Crystals of four elements: formation energy, Debye temperature, shear modulus and effective electron mass

The table below lists the formation energy, Debye temperature, shear modulus and effective electron mass of 7 crystals of four elements, all calculated with PBEsol in the unnamed plane-wave code.

```
crystal             formation energy (eV/atom)  elastic Debye temperature (K)  shear modulus (GPa)  electron mass (mₑ)
YSc4InN6 (Pm)                            -1.61                            720               135.47                0.25
Mg4ZnCdO6 (Pm)                           -2.21                            640                88.86                0.28
MgZn3Cd2O6 (P31m)                        -1.49                            330                30.59                0.13
Sr2ZnAsP (Cmc2_1)                        -0.97                            291                30.47                0.14
Si2GeSnO8 (P1)                           -2.17                            325                21.28                0.62
Mg2ZnCd3Te6 (P31m)                       -0.52                            171                13.77                0.10
Cs2GePbCl6 (Fm-3m)                       -1.48                            185                12.26                0.20
```

- Looking at the effective electron mass, the values span from 0.10 mₑ for Mg2ZnCd3Te6 to 0.62 mₑ for Si2GeSnO8.
- Crystals with a larger effective electron mass mostly have a lower formation energy, although the trend is not strict.
- One exception to this is Sr2ZnAsP, which has a larger effective electron mass than MgZn3Cd2O6 (0.14 mₑ against 0.13 mₑ), yet its formation energy of -0.97 eV/atom is higher than the -1.49 eV/atom of MgZn3Cd2O6.
- For the 4 crystals that contain zinc, the effective electron mass averages 0.16 mₑ, whereas the other crystals come to 0.36 mₑ on average.